This entry records the defect formation energy, gap between filled and empty levels and maximum atomic spin moment of 10 point defects in crystals that contain gallium. The values came from r2SCAN calculations run in the unnamed plane-wave code.

| crystal | crystal structure | defect | defect formation energy (eV) | gap between filled and empty levels (eV) | max. spin moment of an atom (μB) |
|---|---|---|---|---|---|
| GaInN2 | P3m1 | N interstitial, cell of 37 atoms | 3.216 | 0.000 | 0.30 |
| GaInS2 | – | In vacancy, sheet, cell of 35 atoms | 3.124 | 0.139 | 0.22 |
| GaInCu2O4 | Pmma | In vacancy, cell of 31 atoms | 6.098 | 0.000 | 0.27 |
| Al3GaO6 | Cm | Al vacancy (site 2 of 3), cell of 29 atoms | 12.729 | 0.560 | 0.74 |
| GaInAsP | Pmm2 | As vacancy, cell of 31 atoms | 2.890 | 0.000 | 0.07 |
| GaAlP2 | R3m | Al-on-P antisite (next to 3 Ga and 1 P), cell of 28 atoms | 2.167 | 0.049 | 0.14 |
| ZnAl3GaCdO8 | R3m | Al vacancy, cell of 27 atoms | 12.131 | 0.000 | 0.54 |
| AlGa2In3N6 | Cm | Ga vacancy (site 2 of 2), cell of 35 atoms | 7.226 | 0.165 | 0.56 |
| Al2Ga4InP7 | R3m | P vacancy (site 1 of 7), cell of 41 atoms | 3.577 | 0.000 | 0.10 |
| Ga4Sb2AsP | Pm | P interstitial, cell of 33 atoms | 2.146 | 0.349 | 0.19 |

A higher defect formation energy tended to go with a larger maximum atomic spin moment in this table. The As vacancy in GaInAsP and the P interstitial in Ga4Sb2AsP were one exception. Although the As vacancy in GaInAsP had the higher defect formation energy (2.890 eV, against 2.146 eV for the P interstitial in Ga4Sb2AsP), its maximum atomic spin moment of 0.07 μB was smaller than the 0.19 μB of the P interstitial in Ga4Sb2AsP. Of the crystals in the table, the Al vacancy in Al3GaO6 had the highest defect formation energy (12.729 eV) and the P interstitial in Ga4Sb2AsP the lowest defect formation energy (2.146 eV). Neutral defects only. Energies are for atoms exchanged with the pure elements.